**Band gaps of crystals of two elements**

I calculated band gaps for 8 crystals of two elements with AM05, using ABINIT. The results are collected in the table below. Before these calculations, I had relaxed the crystal structures with PBEsol. Unlike the other values, the mean atomic mass follows from the formula alone.

```
crystal,structure,mean atomic mass (u),band gap (eV)
PtRh,P4/mmm,149,0.000
CuRh,WC type,83,0.000
TiPd3,I4/mmm,92,0.000
Pt3Rh,Cu3Au type,172,0.000
In2O3,R-3c,56,1.145
CsO,Immm,74,1.870
CaH2,rutile,14,2.630
LuF3,ReO3 type,58,6.435
```

Crystals with a higher mean atomic mass mostly have a smaller band gap. This does not hold for CsO and In2O3. Although CsO has the higher mean atomic mass (74 u against 56 u), its band gap of 1.870 eV is larger than that of In2O3, 1.145 eV. Among the entries, 3 crystals contain rhodium. Their mean band gap comes to 0.000 eV, while the remaining crystals give 2.416 eV.